**The volume per atom, band gap and Debye temperature of crystals that contain oxygen**

The table collects calculated volume per atom, band gap and Debye temperature for 12 crystals that contain oxygen. The method was PBEsol, and the unnamed program.

```
crystal               volume per atom (Å³)  band gap (eV)  elastic Debye temperature (K)
Sc2O3 (Pnma)                        10.135           2.30                         652.41
La2TiPbO6 (R-3)                     14.731           2.04                         330.49
Li4TaV2BiO12 (R3)                   10.124           1.37                         459.99
Sr4GeSnO8 (C2/m)                    13.738           2.83                         485.34
Li2PbO2 (P2_12_12_1)                13.284           1.94                         256.77
Y2Hf2O7 (C2/m)                      15.959           4.33                         296.27
MgTiZnSnO6 (R3)                     10.850           2.78                         506.22
RuSbO3 (R3c)                        11.286           0.00                         425.36
Th2AsIO2 (P4mm)                     20.992           0.16                         263.11
LiTiO2 (R-3m)                        8.839           0.00                         747.50
BaInIO2 (Cmcm)                      25.165           2.46                         199.02
Ba2VInO6 (P4/mmm)                   13.403           0.00                         488.85
```

The Debye temperature ranges from 199.02 K for BaInIO2 to 747.50 K for LiTiO2. There is a tendency for Debye temperature and volume per atom to run in opposite directions: a higher Debye temperature generally comes with a smaller volume per atom. Compare La2TiPbO6 with Li2PbO2. The Debye temperature of La2TiPbO6 is 330.49 K, that of Li2PbO2 256.77 K, and yet the volume per atom of La2TiPbO6 (14.731 Å³) is larger than that of Li2PbO2 (13.284 Å³).

Calculations of this kind do not show whether all of these crystals can actually be made, and some of them exist only on paper.